Calculated band gaps for crystals that contain magnesium

HSE06@PBE calculations in GPAW 26.7.0 supply the band gaps for the 12 crystals that contain magnesium of this table. The geometries used here had been relaxed with r2SCAN+D3(BJ). Mean atomic masses come from the chemical formulas, not from the calculations.

```
crystal      structure  band gap (eV)  mean atomic mass (u)
MgCd2Cl6         P-31m          5.114                    51
Mg3ICl5           P31m          5.881                    42
MgI2         CdI2 type          4.467                    93
MgAu2F12         P-4m2          3.585                    43
MgZnCl4          P-4m2          5.639                    39
MgSn5O6             Cm          1.249                    59
MgH2O2           P-3m1          6.504                    12
Mg3Bi2S2Cl8       C2/m          2.998                    56
MgSnO2            Imma          2.433                    44
MgCl2        CdI2 type          6.938                    32
MgGeO3            Pnma          4.956                    29
Mg4I5Br3            Cm          4.629                    81
```

The largest band gap is found for MgCl2 and the smallest for MgSn5O6, with 6.938 eV and 1.249 eV. As a rule, the mean atomic mass is lower where the band gap is larger, with some exceptions. Mg4I5Br3 has a larger band gap than MgSnO2 (4.629 eV against 2.433 eV). Its mean atomic mass, at 81 u, is nevertheless higher than the 44 u of MgSnO2.